# Calculated band gaps of crystals that contain lead

The band gaps of 13 crystals that contain lead appear in the table that follows. They come from calculations with HSE06, carried out in VASP. All geometries were taken from earlier relaxations with PBE+D3(BJ). We should add that the mean atomic mass comes from the formula of each crystal rather than from the calculations.

```json
[
  {"crystal": "TiAl2PbO6 (P-3m1)", "band gap (eV)": 0.0, "mean atomic mass (u)": 40.5},
  {"crystal": "BePbN2 (P-6m2)", "band gap (eV)": 0.0, "mean atomic mass (u)": 61.1},
  {"crystal": "TiPbN2 (P3m1)", "band gap (eV)": 1.0, "mean atomic mass (u)": 70.8},
  {"crystal": "SiPbP2 (R3m)", "band gap (eV)": 0.7, "mean atomic mass (u)": 74.3},
  {"crystal": "SiPbP2 (P3m1)", "band gap (eV)": 0.7, "mean atomic mass (u)": 74.3},
  {"crystal": "ZrPbN2 (P3m1)", "band gap (eV)": 1.6, "mean atomic mass (u)": 81.6},
  {"crystal": "HfPbN2 (P3m1)", "band gap (eV)": 1.8, "mean atomic mass (u)": 103.4},
  {"crystal": "SrPbPI (Pmm2)", "band gap (eV)": 0.6, "mean atomic mass (u)": 113.2},
  {"crystal": "SrPbAsI (Pmm2)", "band gap (eV)": 0.7, "mean atomic mass (u)": 124.2},
  {"crystal": "MnPbI4 (R-3m)", "band gap (eV)": 3.1, "mean atomic mass (u)": 128.3},
  {"crystal": "ZnPbTe2 (P-6m2)", "band gap (eV)": 0.7, "mean atomic mass (u)": 131.9},
  {"crystal": "CdPbI4 (R-3m)", "band gap (eV)": 2.7, "mean atomic mass (u)": 137.9},
  {"crystal": "PbI2 (R-3m)", "band gap (eV)": 2.9, "mean atomic mass (u)": 153.7}
]
```

Going down the group, the band gap increases without a break: TiPbN2 1.0 eV, ZrPbN2 1.6 eV, HfPbN2 1.8 eV. As a general tendency, where the mean atomic mass is higher, the band gap is larger too. Compare SrPbPI with TiPbN2: SrPbPI has the higher mean atomic mass, 113.2 u as against 70.8 u, and yet its band gap (0.6 eV) is smaller than that of TiPbN2 (1.0 eV).